Crystals that contain sulfur: calculated effective electron mass, effective hole mass, formation energy and band gap

For 10 crystals that contain sulfur, the effective electron mass, effective hole mass, formation energy and band gap were determined by calculation. The method was PBEsol+D3(BJ) and the code was SIESTA.

| crystal | electron mass (mₑ) | hole mass (mₑ) | formation energy (eV/atom) | band gap (eV) |
|---|---|---|---|---|
| In4Se3S (P3m1) | 0.07 | 0.134 | -0.4964 | 0.5 |
| In4TeSe2S (Pm) | 0.08 | 0.141 | -0.4317 | 0.4 |
| Cd4Te2SeS (Cm) | 0.07 | 0.209 | -0.3732 | 0.6 |
| Zn3HgSe2S2 (Pmm2) | 0.10 | 0.236 | -0.5495 | 0.9 |
| Zn3TeS2 (P3m1) | 0.14 | 0.246 | -0.5481 | 0.4 |
| Zn4TeSeS2 (P-42m) | 0.14 | 0.269 | -0.5090 | 1.3 |
| MgCd3Se2S2 (R3m) | 0.12 | 0.307 | -0.7644 | 1.0 |
| Mg4CdTeS4 (R3m) | 0.20 | 0.333 | -1.2031 | 0.7 |
| Mg3BeHg3S7 (R3m) | 0.14 | 0.361 | -0.8840 | 0.7 |
| LiCuS (half-Heusler) | 0.21 | 0.443 | -0.8290 | 1.2 |

On the whole, the data show an inverse tendency, with a smaller effective hole mass mostly found alongside a higher formation energy. One exception is Cd4Te2SeS relative to In4Se3S. The formation energy is -0.3732 eV/atom for Cd4Te2SeS and -0.4964 eV/atom for In4Se3S, but the effective hole mass of Cd4Te2SeS, 0.209 mₑ, is larger than the 0.134 mₑ of In4Se3S.

A second counter-example is provided by Zn4TeSeS2 and Zn3HgSe2S2, where Zn4TeSeS2 has the higher formation energy (-0.5090 eV/atom and -0.5495 eV/atom, respectively) but its effective hole mass is larger (0.269 mₑ and 0.236 mₑ, respectively). The mean formation energy is -0.9505 eV/atom for the 3 crystals that contain magnesium and -0.5338 eV/atom for all others.